## Crystals of three elements, minimum direct gap, effective hole mass and effective electron mass

I calculated the minimum direct gap, effective hole mass and effective electron mass of 7 crystals of three elements with WC in FLEUR MaX-R8.1, and the table below lists the results. I used structures relaxed beforehand with PBE. The mean atomic mass is not a result of the calculations. It follows from the formula.

```
crystal	structure	mean atomic mass (u)	minimum direct gap (eV)	hole mass (mₑ)	electron mass (mₑ)
Mg3SO2	P-3m1	22.8	0.41	0.5	0.27
Si2SnC3	P3m1	35.2	2.42	0.5	0.31
PbClF	P4/nmm	87.2	3.32	1.5	0.45
K2AgSb	Cmcm	77.0	1.34	1.3	0.42
ScSbO4	Cmmm	38.5	1.38	1.6	0.33
GaBP2	R3m	35.6	1.13	0.3	0.32
Zn4HgS5	R3m	62.2	0.71	0.4	0.12
```

The effective hole mass of ScSbO4, 1.6 mₑ, is the largest effective hole mass here, while that of GaBP2, 0.3 mₑ, is the smallest effective hole mass. Where the effective electron mass is larger, the effective hole mass is usually larger too. The rule is not strict. One exception is GaBP2: its effective electron mass is larger than that of Mg3SO2 (0.32 mₑ against 0.27 mₑ), yet its effective hole mass is smaller (0.3 mₑ against 0.5 mₑ).